Calculated density, mean nearest-neighbour distance and formation energy of crystals that contain silver

Using MACE 0.3.16 at the MACE-MPA-0 level, we calculated the density, mean nearest-neighbour distance and formation energy of 9 crystals that contain silver. The table summarizes the results.

\begin{tabular}{lrrrr}
\hline
crystal & structure & density (g/cm³) & mean nearest-neighbour distance (Å) & formation energy (eV/atom) \\
\hline
Ti2GaAgO6 & P4/mmm & 5.3 & 2.074 & -1.9665 \\
CuAgSb2Se4 & Pmn2\_1 & 5.8 & 2.538 & -0.2098 \\
AgSbO3 & P4/mbm & 7.3 & 2.124 & -1.0265 \\
InAg4 & Ccce & 8.5 & 2.830 & 0.0741 \\
Cu7Ag2Sn3 & P3m1 & 9.0 & 2.654 & 0.0778 \\
NiCu2Ag & R3m & 9.1 & 2.561 & 0.1484 \\
Ni2Cu3Ag & Pm & 9.1 & 2.528 & 0.1133 \\
CuAg2Bi & P3m1 & 9.7 & 2.782 & 0.2414 \\
AgAu5 & C2/m & 16.8 & 2.935 & -0.0243 \\
\hline
\end{tabular}

The highest formation energy belongs to CuAg2Bi (0.2414 eV/atom), the lowest to Ti2GaAgO6 (-1.9665 eV/atom). In most cases, the formation energy is higher where the density is higher. Compared with NiCu2Ag, AgAu5 has a higher density, 16.8 g/cm³ against 9.1 g/cm³, and nevertheless a lower formation energy, -0.0243 eV/atom against 0.1484 eV/atom. The 5 crystals that contain copper have a mean formation energy of 0.0742 eV/atom, the others one of -0.7358 eV/atom.